What follows is a table of 11 point defects in crystals that contain oxygen together with their maximum atomic spin moment and maximum gap near the Fermi level, each value calculated with PBEsol in VASP.

| crystal | crystal structure | defect | max. spin moment of an atom (μB) | max. gap near the Fermi level (eV) |
|---|---|---|---|---|
| ScGa2InO6 | R3 | Cd-doped, cell of 40 atoms | 0.10 | 2.22 |
| SiGeN2O | Cc | 25% Ga | 0.18 | 3.29 |
| Sr2TaInO6 | C2/m | Sr vacancy, cell of 29 atoms | 0.20 | 4.18 |
| RbNbO3 | Amm2 | Nb vacancy, cell of 29 atoms | 0.31 | 1.62 |
| AlGaO3 | R32 | N-doped, cell of 40 atoms | 0.49 | 2.79 |
| SiSn3O8 | Immm | Sn vacancy (site 2 of 2), cell of 35 atoms | 0.57 | 0.84 |
| Ta3VO10 | Pm | 10% N | 0.60 | 0.25 |
| ZnSnO3 | R3c | Cu-doped, cell of 40 atoms | 0.61 | 0.56 |
| LiNbZnO4 | P4_122 | Li-on-Nb antisite, cell of 28 atoms | 0.86 | 1.94 |
| SiGeO4 | Pmmm | 25% Fe | 1.56 | 0.39 |
| LuAgO2 | R-3m | Mn-doped, cell of 28 atoms | 3.83 | 0.79 |

The two properties tend to move in opposite directions: where the maximum atomic spin moment is larger, the maximum gap near the Fermi level is usually smaller. Not every pair fits the tendency. The maximum atomic spin moment of Mn-doped LuAgO2 (3.83 μB) is larger than that of Ta3VO10 with 10% N (0.60 μB), but the maximum gap near the Fermi level of Mn-doped LuAgO2, 0.79 eV, is larger than the 0.25 eV found for Ta3VO10 with 10% N. The tendency is broken by the Sr vacancy in Sr2TaInO6 and Cd-doped ScGa2InO6 as well, since the Sr vacancy in Sr2TaInO6 has the larger maximum atomic spin moment (0.20 μB against 0.10 μB) while its maximum gap near the Fermi level, 4.18 eV, is larger than the 2.22 eV of Cd-doped ScGa2InO6. The largest maximum atomic spin moment in this set belongs to Mn-doped LuAgO2 (3.83 μB), and the smallest maximum atomic spin moment belongs to Cd-doped ScGa2InO6 (0.10 μB).